# Table of calculated substitution energy and distance to the site's neighbours for point defects in crystals that contain antimony

For 18 point defects in crystals that contain antimony, the substitution energy and distance to the site's neighbours were calculated with PET-MAD-S 1.6 using UPET 0.3.1. The results are collected in the following table.

```
crystal      crystal structure                            defect  substitution energy (eV)  mean distance to neighbours (Å)
SrCuSb                P6_3/mmc        Ge-doped, cell of 24 atoms                       1.1                             2.43
Al2SbP                    Ima2        Si-doped, cell of 32 atoms                       1.8                             2.44
Ga4BiSb3                 P-4m2         P-doped, cell of 32 atoms                      -0.1                             2.45
GaSb               zinc blende         S-doped, cell of 32 atoms                       0.0                             2.56
Al3Ga3Sb2P4               Pmm2        Sn-doped, cell of 24 atoms                       0.9                             2.59
GaIn2SbAs2                P3m1        Al-doped, cell of 24 atoms                      -0.1                             2.61
Al2SbAs                  P-4m2        Sn-doped, cell of 32 atoms                       2.1                             2.64
In2SbP                     R3m         S-doped, cell of 28 atoms                      -0.9                             2.66
PtSb2                     Pa-3        Ir-doped, cell of 24 atoms                       0.2                             2.66
Ga2InSb3                  P3m1         S-doped, cell of 24 atoms                       0.1                             2.66
AlGaSbP             I2_12_12_1        Sn-doped, cell of 32 atoms                       0.9                             2.67
AlInSbP                   P3m1        Cd-doped, cell of 36 atoms                       0.2                             2.67
InAlSb2                    R3m        Sn-doped, cell of 28 atoms                       1.0                             2.70
LiSbSe2                      –  S-doped, sheet, cell of 32 atoms                      -0.2                             2.72
RbGaSbH                   P3m1        Te-doped, cell of 36 atoms                      -0.5                             2.80
BiSb3Te6                     –  I-doped, sheet, cell of 30 atoms                      -0.2                             2.88
Au5Sb                      R32        Si-doped, cell of 24 atoms                       0.1                             2.94
Ti3Sb                    Pm-3n        Pb-doped, cell of 32 atoms                       1.3                             2.95
```

In this table, the substitution energy shows no clear dependence on the distance to the site's neighbours. At the two ends of the range in distance to the site's neighbours are Ge-doped SrCuSb, with 2.43 Å, and Pb-doped Ti3Sb, with 2.95 Å. Si-doped Al2SbP and P-doped Ga4BiSb3 have nearly the same distance to the site's neighbours (2.44 Å and 2.45 Å), yet their substitution energies differ clearly, at 1.8 eV and -0.1 eV.

The defects are neutral, and each energy is referenced to the pure elements as the source or sink of the exchanged atoms.